# Volume per atom, density and band gap in crystals of space group Pnma

This table reports calculated volume per atom, density and band gap for 10 crystals of space group Pnma. The calculations used PBEsol in VASP. The mean atomic mass requires no calculation, since it is fixed by the chemical formula.

\begin{tabular}{lrrrr}
\hline
crystal & volume per atom (Å³) & mean atomic mass (u) & density (g/cm³) & band gap (eV) \\
\hline
Ta2N3 & 9.8 & 81 & 13.6 & 0.0 \\
GaPO4 & 10.6 & 27 & 4.3 & 3.7 \\
FePO4 & 11.0 & 25 & 3.8 & 0.0 \\
VCoSi & 11.7 & 46 & 6.5 & 0.0 \\
Pd3B & 12.4 & 83 & 11.0 & 0.0 \\
RhSi & 13.5 & 65 & 8.1 & 0.0 \\
TiSO5 & 13.7 & 23 & 2.8 & 2.2 \\
TaIrSi & 14.6 & 134 & 15.2 & 0.0 \\
HfMnSi & 14.6 & 87 & 9.9 & 0.0 \\
Ta2As3 & 17.6 & 117 & 11.1 & 0.0 \\
\hline
\end{tabular}

The data show a tendency for the density to be higher in crystals whose mean atomic mass is higher. The tendency does not hold for HfMnSi relative to Ta2N3: with 87 u against 81 u, HfMnSi has the higher mean atomic mass, but its density of 9.9 g/cm³ is lower than that of Ta2N3, 13.6 g/cm³. HfMnSi has heavier atoms than Ta2N3 and is nonetheless less dense. The explanation is its larger volume per atom, 14.6 Å³ against 9.8 Å³, since density is the mean atomic mass over the volume per atom. The 3 crystals that contain oxygen have a mean density of 3.6 g/cm³, the others one of 10.8 g/cm³.

Measured band gaps are usually larger than those obtained with PBEsol.